**Crystals that contain sulfur, calculated formation energy and volume per atom**

Calculations with WC in GPAW were carried out for 20 crystals that contain sulfur. The table lists the resulting formation energy and volume per atom.

```
crystal            formation energy (eV/atom)  volume per atom (Å³)
Cd2TeS (Pmn2_1)                        -0.482                  28.9
CdHgSeS (P3m1)                         -0.400                  26.9
Cd2SeS (Pmn2_1)                        -0.594                  26.3
MgCdSeS (P3m1)                         -0.949                  25.3
Al3GaTe2S4 (Cm)                        -0.794                  25.0
Mg2Cd2SeS3 (Amm2)                      -0.996                  24.4
KLuS2 (R-3m)                           -1.904                  24.0
CaZrS3 (R32)                           -1.769                  23.2
SnS2 (Fd-3m)                           -0.440                  23.1
Mg3CdS4 (P3m1)                         -1.240                  23.1
HfS2 (Fd-3m)                           -1.599                  22.3
BeCd2HgS4 (Pmm2)                       -0.600                  21.8
Mg3ZnS4 (P-43m)                        -1.275                  21.7
Cd2SeS (R-3m)                          -0.506                  21.0
Ca2MgS3 (P-3m1)                        -1.973                  20.7
ScAgS2 (P3m1)                          -1.261                  20.1
Be3CdSe3S (R3m)                        -0.732                  18.8
Ag4TeS5 (I4/m)                         -0.035                  18.6
AgGaS2 (P3m1)                          -0.422                  18.5
TaS4 (P4/mcc)                          -0.658                  18.3
```

The formation energy and the volume per atom appeared unrelated for this set. The largest volume per atom in the table belonged to Cd2TeS, at 28.9 Å³, and the smallest to TaS4, at 18.3 Å³. The mean volume per atom was 19.1 Å³ among the 3 crystals that contain silver and 23.2 Å³ among the rest.